Overview of net spin moment per atom, density and mean nearest-neighbour distance in crystals of four elements

Calculated with PBEsol in VASP, the net spin moment per atom, density and mean nearest-neighbour distance of 12 crystals of four elements are collected in the table below. The column for mean atomic mass is derived from the formula alone.

```
crystal             mean atomic mass (u)  net moment per atom (μB)  density (g/cm³)  mean nearest-neighbour distance (Å)
VCoNi3Pd3 (P-4m2)                     76                     0.406             10.2                               2.5559
Ba2TiMoS6 (P-3m1)                     61                     0.034              4.7                               2.6038
Mn3Fe6SiGe2 (Immm)                    56                     0.751              8.6                               2.3948
CrNiBi2O6 (R3)                        62                     0.400              9.0                               2.0225
GaFeP2O6 (R3m)                        28                     0.500              3.7                               1.7011
ZrHfCr2N4 (Pmm2)                      54                     0.417              9.0                               2.1195
Lu3Mn3Ga2Si (P-6)                     95                     0.837              9.2                               2.6472
Zr3V2MoSi3 (Amm2)                     62                     0.289              6.3                               2.5955
Fe2Co3Ni6Pt (Pm)                      70                     1.182             10.6                               2.4426
Sr2CuSbO6 (Fm-3m)                     46                     0.020              6.2                               2.1259
TiCo2PbO6 (R3)                        47                     0.308              7.4                               1.9571
ZrTiCr2N4 (P2/m)                      37                     0.510              6.5                               2.0824
```

Mean nearest-neighbour distance ranges from 1.7011 Å for GaFeP2O6 to 2.6472 Å for Lu3Mn3Ga2Si. The table shows a tendency for a larger mean nearest-neighbour distance to go along with a higher mean atomic mass. Not every pair follows this. For Ba2TiMoS6, the mean nearest-neighbour distance is larger than for Fe2Co3Ni6Pt (2.6038 Å against 2.4426 Å), but the mean atomic mass is lower (61 u against 70 u). Similarly, the mean nearest-neighbour distance of Sr2CuSbO6 (2.1259 Å) is larger than that of CrNiBi2O6 (2.0225 Å), and yet the mean atomic mass of Sr2CuSbO6, 46 u, is lower than the 62 u of CrNiBi2O6.